Table of minimum optical phonon frequency and Young's modulus for a set of crystals of three elements

Using MACE with MACE-MPA-0, we computed the minimum optical phonon frequency and Young's modulus for a set of 18 crystals of three elements, listed in the table that follows.

| crystal | min. optical phonon at Γ (cm⁻¹) | Young's modulus (GPa) |
|---|---|---|
| NbCo2Cu (P4/mmm) | 157.3 | 166.48 |
| NbVC (P4/nmm) | 157.2 | 373.05 |
| ZrCrN2 (P-3m1) | 114.8 | 251.14 |
| MgAs2O6 (P4_2/mnm) | 113.0 | 276.53 |
| Y5Al3O12 (P-1) | 107.1 | 217.59 |
| V6NiSi (Pm-3) | 105.7 | 195.84 |
| CoNiCu (P3m1) | 105.2 | 207.93 |
| GaB5P6 (Cm) | 88.9 | 185.97 |
| Ru2AsP (Pmc2_1) | 87.8 | 151.46 |
| CuPtSn2 (P-3m1) | 87.8 | 64.32 |
| Nb3RuO8 (Immm) | 77.5 | 196.43 |
| HfTaO4 (R-3m) | 77.1 | 240.61 |
| TaSiC2 (Pm) | 47.8 | 166.41 |
| Ga5Sb4P (Imm2) | 47.5 | 70.69 |
| ZnSiCl6 (R-3) | 38.5 | 27.05 |
| Ga3InBi4 (Cm) | 30.4 | 38.08 |
| In5SbAs4 (R3m) | 26.6 | 49.71 |
| BaSnTe2 (R-3m) | 25.4 | 47.47 |

NbVC stands out with the highest Young's modulus in the table (373.05 GPa), and ZnSiCl6 has the lowest Young's modulus (27.05 GPa). Sorting the table by minimum optical phonon frequency shows that the Young's modulus mostly increases along with it, in the sense that a higher minimum optical phonon frequency tends to go with a higher Young's modulus. Compare NbCo2Cu with HfTaO4: the minimum optical phonon frequency is higher for NbCo2Cu (157.3 cm⁻¹ against 77.1 cm⁻¹), while the Young's modulus is lower (166.48 GPa against 240.61 GPa). Close in minimum optical phonon frequency (157.3 cm⁻¹ and 157.2 cm⁻¹), NbCo2Cu and NbVC still end up well apart in Young's modulus (166.48 GPa and 373.05 GPa). Averaged over the 3 crystals that contain niobium, the Young's modulus is 245.32 GPa. For the others it is 146.05 GPa.